Survey of crystals that contain lead with respect to transverse speed of sound and Young's modulus

Calculations with MACE-MPA-0 in MACE 0.3.16 were carried out for 9 crystals that contain lead. The table gives the resulting transverse speed of sound and Young's modulus.

| crystal | structure | transverse speed of sound (km/s) | Young's modulus (GPa) |
|---|---|---|---|
| Sr2TiPbO6 | P4/mmm | 3.393 | 186.45 |
| Li6PbO5 | I4mm | 3.142 | 110.43 |
| FeSiPb | Ima2 | 1.883 | 88.23 |
| Pt2PbO3 | Cmmm | 1.477 | 67.04 |
| Ge2Pb2Te3Se | Pmmm | 1.865 | 61.72 |
| PbS | NiAs type | 1.730 | 56.22 |
| La8SnPb5 | I-4 | 1.680 | 54.40 |
| BeCdSnPbAs4 | I-4 | 1.835 | 52.91 |
| Ge2SnPb | Pmm2 | 1.190 | 25.19 |

At the two ends of the range in transverse speed of sound are Ge2SnPb, with 1.190 km/s, and Sr2TiPbO6, with 3.393 km/s. As a rule, the crystals whose Young's modulus is higher are also those whose transverse speed of sound is higher. The tendency is not without exceptions. The tendency does not hold for Pt2PbO3 and BeCdSnPbAs4: with 67.04 GPa the Young's modulus of Pt2PbO3 is higher than the 52.91 GPa of BeCdSnPbAs4, while the transverse speed of sound of Pt2PbO3, 1.477 km/s, is lower than that of BeCdSnPbAs4, 1.835 km/s.